# Crystals that contain oxygen: band gap and volume per atom

The table lists band gap and volume per atom for 8 crystals that contain oxygen. I calculated all values with PBE+U in VASP. Whether each of these crystals can be made is open. Calculations of this kind do not answer it, and some crystals are purely theoretical.

```
crystal                    band gap (eV)  volume per atom (Å³)
HfPbO3 (cubic perovskite)           2.42                14.313
ZnO (wurtzite)                      1.45                11.719
GePb2O6 (C222)                      0.57                23.278
BaCeO2F2 (R3m)                      2.25                17.052
Zn2SiSnO6 (R3)                      2.48                10.340
ZrTiO4 (I-4m2)                      2.53                13.285
MgZnO2 (P3m1)                       2.26                11.939
SrZr2PbO6 (Pmm2)                    3.37                14.809
```

I find no clear relation between the volume per atom and the band gap in this table. The band gap is largest for SrZr2PbO6, with 3.37 eV, and smallest for GePb2O6, with 0.57 eV.